The table contains 7 crystals of space group C2/m. For each crystal it shows the density, volume per atom and formation energy, calculated with LDA in CP2K 2026.2. Densities from LDA are usually slightly higher than measured, because the calculated volumes are slightly smaller.

```
crystal     density (g/cm³)  volume per atom (Å³)  formation energy (eV/atom)
Sn6Te5Se                6.7                 29.68                     -0.2587
Al2GaTe3                5.8                 24.23                     -0.2783
Y2ScAg3O6               6.0                 14.81                     -2.5044
Sc2InCu3O6              5.4                 12.66                     -2.1630
Sc2Al2InN5              5.4                 10.11                     -1.5177
Sc2AlN3                 4.4                  9.99                     -2.0779
MnCrB8                  4.5                  7.06                     -0.3403
```

As a rule of thumb for this table, the larger the volume per atom, the higher the density. Not every pair of crystals follows it. Al2GaTe3 and Y2ScAg3O6 do not follow this tendency. Al2GaTe3 has the larger volume per atom (24.23 Å³ against 14.81 Å³), but its density is lower (5.8 g/cm³ against 6.0 g/cm³). In formula form: density in g/cm³ = 1.6605 × (mean atomic mass in u) / (volume per atom in Å³).